**Electron affinity, band gap, ionisation energy and surface energy across films with (100) faces**

The table below covers 16 films with (100) faces and gives the electron affinity, band gap, ionisation energy and surface energy of each. PBE calculations in VASP supply every value.

\begin{tabular}{lrrrrrr}
\hline
crystal & crystal structure & film & electron affinity (eV) & band gap (eV) & ionisation energy (eV) & surface energy (J/m²) \\
\hline
GeO2(100) & rutile & 8.9 Å & 6.39 & 1.95 & 8.339 & 0.786 \\
MgTiO3(100) & C2/m & 6.3 Å & 3.60 & 3.97 & 7.568 & 0.234 \\
Ga2O3(100) & C2/m & 6.1 Å & 4.99 & 2.04 & 7.034 & 0.421 \\
InHO2(100) & Pmn2\_1 & 10.0 Å & 4.97 & 1.51 & 6.478 & 1.075 \\
ZnSiO3(100) & C2/m & 11.8 Å & 5.01 & 1.33 & 6.337 & 1.577 \\
AlGaS3(100) & C2/m & 22.7 Å & 4.64 & 1.39 & 6.025 & 0.166 \\
HfTiO4(100) & C2/m & 10.2 Å & 3.74 & 2.28 & 6.019 & 0.917 \\
Sr2HfSnO6(100) & I4/m & 11.5 Å & 3.36 & 2.63 & 5.986 & 1.115 \\
YTaO4(100) & I-4m2 & 6.0 Å & 3.87 & 1.70 & 5.574 & 0.826 \\
Al3Ga2As5(100) & I-4m2 & 4.1 Å & 3.71 & 1.76 & 5.472 & 0.521 \\
Mg4ZnS5(100) & C2/m & 5.3 Å & 3.52 & 1.52 & 5.048 & 0.949 \\
Al2GaSb2As(100) & Imm2 & 8.6 Å & 4.01 & 0.92 & 4.927 & 0.516 \\
In3SbAs2(100) & Imm2 & 6.7 Å & 4.34 & 0.46 & 4.799 & 0.430 \\
Sc2GeTe2Se2(100) & Imm2 & 8.6 Å & 4.08 & 0.55 & 4.633 & 0.203 \\
MgCoO2(100) & Pmn2\_1 & 9.8 Å & 3.71 & 0.28 & 3.983 & 0.942 \\
Mg5ZnO6(100) & C2/m & 4.5 Å & 3.39 & 0.52 & 3.908 & 2.235 \\
\hline
\end{tabular}

The table's largest band gap belongs to MgTiO3(100) (3.97 eV), its smallest to MgCoO2(100) (0.28 eV). As a rule, though not without exceptions, the band gap is larger where the ionisation energy is higher. The tendency does not hold for ZnSiO3(100) and Al3Ga2As5(100). Although ZnSiO3(100) has a higher ionisation energy (6.337 eV, against 5.472 eV for Al3Ga2As5(100)), its band gap of 1.33 eV is smaller than the 1.76 eV of Al3Ga2As5(100).